The table below lists minimum direct gap and effective electron mass for 20 crystals of four elements, all calculated with HSE06 in VASP 6.6.1.

```json
[
  {"crystal": "Ca2ScTaO6", "structure": "Fm-3m", "minimum direct gap (eV)": 4.76, "electron mass (mₑ)": 0.538},
  {"crystal": "SrAlGaS4", "structure": "P4/nbm", "minimum direct gap (eV)": 4.10, "electron mass (mₑ)": 0.384},
  {"crystal": "KMg2GaS4", "structure": "I-42m", "minimum direct gap (eV)": 3.84, "electron mass (mₑ)": 0.274},
  {"crystal": "Hf2SiSnO8", "structure": "Immm", "minimum direct gap (eV)": 3.82, "electron mass (mₑ)": 0.412},
  {"crystal": "GaBiTeO6", "structure": "P312", "minimum direct gap (eV)": 3.81, "electron mass (mₑ)": 0.462},
  {"crystal": "NbAlPb2O6", "structure": "Fm-3m", "minimum direct gap (eV)": 3.76, "electron mass (mₑ)": 0.576},
  {"crystal": "ScAlGa2O6", "structure": "C2/m", "minimum direct gap (eV)": 3.62, "electron mass (mₑ)": 0.368},
  {"crystal": "Mg2AlCuS4", "structure": "I-42m", "minimum direct gap (eV)": 3.52, "electron mass (mₑ)": 0.248},
  {"crystal": "Li3NbTe3Se", "structure": "R3m", "minimum direct gap (eV)": 2.72, "electron mass (mₑ)": 1.349},
  {"crystal": "Mg2GaAuS4", "structure": "I-42m", "minimum direct gap (eV)": 2.65, "electron mass (mₑ)": 0.216},
  {"crystal": "Mg2AlCuTe4", "structure": "I-42m", "minimum direct gap (eV)": 2.52, "electron mass (mₑ)": 0.170},
  {"crystal": "Li2HgSiSe4", "structure": "I-42m", "minimum direct gap (eV)": 2.33, "electron mass (mₑ)": 0.190},
  {"crystal": "Mg2ZnCdO4", "structure": "P3m1", "minimum direct gap (eV)": 2.27, "electron mass (mₑ)": 0.342},
  {"crystal": "Ga4SeC2S", "structure": "I-4", "minimum direct gap (eV)": 2.25, "electron mass (mₑ)": 0.310},
  {"crystal": "Na2BiSbO4", "structure": "C2", "minimum direct gap (eV)": 2.21, "electron mass (mₑ)": 0.415},
  {"crystal": "BeAg2SnS4", "structure": "I-4", "minimum direct gap (eV)": 2.18, "electron mass (mₑ)": 0.226},
  {"crystal": "SiSnPb2O8", "structure": "Immm", "minimum direct gap (eV)": 1.68, "electron mass (mₑ)": 0.191},
  {"crystal": "AlCd2AuTe4", "structure": "I-42m", "minimum direct gap (eV)": 1.27, "electron mass (mₑ)": 0.093},
  {"crystal": "ZnSnAsP", "structure": "I2_12_12_1", "minimum direct gap (eV)": 1.18, "electron mass (mₑ)": 0.073},
  {"crystal": "CdAu2SnS4", "structure": "I-42m", "minimum direct gap (eV)": 0.31, "electron mass (mₑ)": 0.057}
]
```

The largest minimum direct gap in the table belongs to Ca2ScTaO6, at 4.76 eV, and the smallest to CdAu2SnS4, at 0.31 eV. In most cases a larger effective electron mass goes along with a larger minimum direct gap.

Compare Na2BiSbO4 with Mg2AlCuS4: Na2BiSbO4 has the larger effective electron mass, 0.415 mₑ against 0.248 mₑ, and still its minimum direct gap is smaller, 2.21 eV against 3.52 eV. Likewise, Li3NbTe3Se has a larger effective electron mass than SrAlGaS4 (1.349 mₑ against 0.384 mₑ), but a minimum direct gap that is smaller (2.72 eV against 4.10 eV). Crystals that contain cadmium (3 of them) average 1.28 eV in minimum direct gap, compared with 3.00 eV for the remainder.